Table of band gaps for crystals of space group Pnma that contain oxygen

Below are the band gaps of 6 crystals of space group Pnma that contain oxygen. They were calculated with mBJ. The program was VASP. Before these calculations, the structures were relaxed with another method. That method was PBE. The column for mean atomic mass needs no calculation. It is taken from the chemical formula.

| crystal | mean atomic mass (u) | band gap (eV) |
|---|---|---|
| LuInO3 | 67.56 | 4.29 |
| Li3PO4 | 14.47 | 8.57 |
| Li3AsO4 | 19.97 | 6.55 |
| YAlO3 | 32.78 | 6.83 |
| MgTiO3 | 24.03 | 3.38 |
| Li3NO4 | 12.35 | 7.94 |

No crystal in the table has a band gap above that of Li3PO4, which is 8.57 eV. None has a band gap below that of MgTiO3, which is 3.38 eV. Where the band gap is larger, the mean atomic mass is usually lower.

LuInO3 and MgTiO3 form an exception. LuInO3 has the larger band gap of the two, with 4.29 eV against 3.38 eV. Its mean atomic mass, however, is higher, with 67.56 u against 24.03 u. Of the crystals in the table, 3 contain lithium. For these, the band gap averages 7.69 eV. For the rest, it averages 4.83 eV.